## Crystals that contain hydrogen compared by volume per atom, band gap and density

This table collects 8 crystals that contain hydrogen together with their volume per atom, band gap and density. The values come from calculations with r2SCAN, run in VASP.

| crystal | structure | volume per atom (Å³) | band gap (eV) | density (g/cm³) |
|---|---|---|---|---|
| MgH2 | Pa-3 | 9.07 | 3.21 | 1.607 |
| CaHF | P-43m | 13.42 | 4.16 | 2.478 |
| K2HBrO | P2_1/m | 22.88 | 4.28 | 2.542 |
| LiHSe | Pmc2_1 | 18.34 | 3.19 | 2.623 |
| Cu2H3ClO3 | R-3m | 10.50 | 0.00 | 3.753 |
| TiZnH6 | R-3m | 6.44 | 0.00 | 3.848 |
| BaInH3 | cubic perovskite | 15.98 | 0.00 | 5.303 |
| Li3AgPd2H4 | Amm2 | 10.26 | 0.00 | 5.592 |

Crystals with a larger band gap mostly have a lower density. The trend is not followed by K2HBrO and MgH2. The band gap of K2HBrO is larger (4.28 eV, against 3.21 eV for MgH2), while the density of K2HBrO, at 2.542 g/cm³, is higher than the 1.607 g/cm³ of MgH2.